### Poisson's ratio and estimated Vickers hardness: results for crystals of two elements

This table covers 11 crystals of two elements. Listed are Poisson's ratio and estimated Vickers hardness, calculated at the PET-OMAD-S level with UPET 0.3.1.

| crystal | structure | Poisson's ratio | estimated Vickers hardness (GPa) |
|---|---|---|---|
| AlN | wurtzite | 0.248 | 17.7 |
| GaN | P4_2/mnm | 0.288 | 12.6 |
| Ge3C | Pmn2_1 | 0.256 | 8.9 |
| GaP | R-3m | 0.255 | 6.4 |
| SiGe5 | I-4m2 | 0.246 | 6.3 |
| Ge9Sn | R3m | 0.259 | 5.1 |
| Si2Sn | Cm | 0.288 | 4.9 |
| SiSn | wurtzite | 0.284 | 4.4 |
| GaSb | wurtzite | 0.266 | 4.0 |
| SiSn | Pmma | 0.312 | 3.8 |
| Ge5Sn7 | P3m1 | 0.308 | 3.0 |

Of all entries, SiSn (Pmma) shows the highest Poisson's ratio and SiGe5 the lowest: 0.312 against 0.246. In most pairs of crystals, the one with the higher estimated Vickers hardness has the lower Poisson's ratio. GaN and Ge9Sn do not fit this pattern. Estimated Vickers hardness is higher for GaN (12.6 GPa against 5.1 GPa), while its Poisson's ratio is higher (0.288 against 0.259). The 5 crystals that contain tin have a mean Poisson's ratio of 0.290. The others average 0.260.